### Crystals that contain sulfur: band gaps

Below are band gaps of 9 crystals that contain sulfur. We calculated them with PySCF 2.15.1 at the WC level. All calculations start from structures relaxed with PBE+D3(BJ). Note on the mass column: these values come from the formulas, not from the calculations.

| crystal | band gap (eV) | mean atomic mass (u) |
|---|---|---|
| Nb2Re2Se5S3 (P3m1) | 0.000 | 87 |
| Re4Se3S5 (P3m1) | 0.000 | 95 |
| Hf5Se8S2 (P3m1) | 0.294 | 106 |
| Nb2W2Se5S3 (P3m1) | 0.000 | 87 |
| Hf5Se8S2 (P-3m1) | 0.308 | 106 |
| WTeS (P6_3mc) | 0.418 | 114 |
| PtSnS4 (P2/m) | 0.587 | 74 |
| WMoS4 (P-6m2) | 0.755 | 68 |
| ReSeS (R3m) | 0.000 | 99 |

The 6 crystals that contain selenium have a mean band gap of 0.100 eV. The others average 0.587 eV. The band gap does not follow the mean atomic mass in any obvious way.